## Point defects in crystals that contain indium and their calculated change in volume per atom and distance to the site's neighbours

We used SIESTA 5.4.2 with WC to calculate the change in volume per atom and distance to the site's neighbours of 16 point defects in crystals that contain indium, and the table summarizes what came out.

```
crystal      crystal structure                                            defect  change in volume (%)  mean distance to neighbours (Å)
AlIn3SbAsP2                 Pm                                          8.33% Zn                 -2.10                            2.490
InSb               zinc blende                        Ge-doped, cell of 32 atoms                 -0.37                            2.725
GaInO3                P6_3/mmc                                          16.7% Ge                 -1.03                            1.996
GaInCu2Se4                 I-4                        Ge-doped, cell of 32 atoms                  0.97                            2.587
GaIn3AsN3                   Pm                                          16.7% Cd                 -1.37                            2.218
GaIn2P3                   P3m1                                          8.33% Ge                  0.84                            2.590
AlGaIn2As4                 R3m                                            25% Ge                 -1.12                            2.503
InBSbN                    P3m1  25% Si, −1.2% biaxial strain in the (0001) plane                  4.13                            1.958
Al2Ga2InN5                 R3m                                           6.67% O                  1.15                            2.038
LaInPt                   P-62m                                          16.7% Pb                  0.77                            3.250
InN                zinc blende                         C-doped, cell of 32 atoms                  0.39                            2.176
ScAl2InN4                 R-3m                                          12.5% Si                 -0.68                            2.014
InCuTe2                  I-42d                                             5% Bi                  0.27                            2.735
InBi                    P4/nmm                                          12.5% Sn                 -1.58                            3.177
InAs               zinc blende                        Au-doped, cell of 32 atoms                 -1.02                            2.528
GaIn3P4                    R3m                                            25% Se                  7.19                            2.608
```

The largest distance to the site's neighbours in the table belongs to LaInPt with 16.7% Pb, at 3.250 Å, while InBSbN with 25% Si has the smallest, at 1.958 Å. Sorting the crystals by distance to the site's neighbours gives no clear ordering of the change in volume per atom.

For the 5 crystals that contain nitrogen, the mean distance to the site's neighbours comes to 2.081 Å, and for the rest it comes to 2.654 Å. Although the distance to the site's neighbours is almost identical for GaIn2P3 with 8.33% Ge (2.590 Å) and GaIn3P4 with 25% Se (2.608 Å), the change in volume per atom is 0.84 % for the former and 7.19 % for the latter.